Films with (11-20) faces compared by ionisation energy and minimum direct gap

This table covers 9 films with (11-20) faces. For each, it gives the ionisation energy and minimum direct gap, calculated with r2SCAN in the unnamed plane-wave code.

```
crystal             crystal structure    film  ionisation energy (eV)  minimum direct gap (eV)
GaInBiAs(11-20)                   R3m   6.6 Å                     4.7                      0.5
Ga3InSb2As2(11-20)               P3m1   6.4 Å                     5.2                      0.7
ZnSnSbAs(11-20)                   R3m   8.5 Å                     4.9                      0.8
Ga2BSbAs2(11-20)                 P3m1   9.7 Å                     5.0                      1.1
BeCdHgSe3(11-20)                 P3m1   6.1 Å                     5.9                      1.8
Mg2ZnCdO4(11-20)                 P3m1   5.0 Å                     5.8                      2.2
MgZnO2(11-20)                     R3m   6.5 Å                     5.6                      2.4
ScInO3(11-20)                     R3c   8.2 Å                     6.8                      2.6
GaInF6(11-20)                     R-3  10.3 Å                    10.1                      4.2
```

Crystals with a larger minimum direct gap tend to have a higher ionisation energy. MgZnO2(11-20) and BeCdHgSe3(11-20) go against this trend. The minimum direct gap of MgZnO2(11-20) is larger (2.4 eV against 1.8 eV). Yet its ionisation energy is lower: 5.6 eV against 5.9 eV. The mean ionisation energy is 5.0 eV among the 4 crystals that contain arsenic and 6.8 eV among the remaining ones.